### Computed distance to the site's neighbours, maximum gap near the Fermi level and change in volume per atom for point defects in crystals that contain silicon

The table below gives the distance to the site's neighbours, maximum gap near the Fermi level and change in volume per atom for 8 point defects in crystals that contain silicon, all of them calculated with GFN1-xTB in tblite.

```
crystal  crystal structure                                                               defect  mean distance to neighbours (Å)  max. gap near the Fermi level (eV)  change in volume (%)
Si3Ge5               P-43m                                           As-doped, cell of 32 atoms                           2.5426                                0.26                  -0.1
Si                I4_1/amd    Ga-doped, +1% biaxial strain in the (001) plane, cell of 54 atoms                           2.5006                                0.28                   0.5
Si3SnC4              P-43m                                           Ga-doped, cell of 32 atoms                           2.0758                                2.01                   0.2
Si4SnC5               P3m1                                                              6.67% N                           1.9383                                1.79                  -0.5
SiC7                 P-43m                                            P-doped, cell of 32 atoms                           1.9804                                2.05                   4.8
SiGe5                 Imm2                                                                20% B                           2.2221                                0.24                  -3.0
Si7SnC8                 Cm                                            N-doped, cell of 32 atoms                           1.9626                                1.91                  -0.5
SiC               wurtzite  B-doped, +1.5% biaxial strain in the (0001) plane, cell of 36 atoms                           2.0047                                2.24                   0.7
```

The change in volume per atom and the maximum gap near the Fermi level broadly go together in this table. A larger change in volume per atom usually comes with a larger maximum gap near the Fermi level. An exception is Ga-doped Si: its change in volume per atom of 0.5 % is larger than that of N-doped Si7SnC8 (-0.5 %), but its maximum gap near the Fermi level is smaller, 0.28 eV compared with 1.91 eV.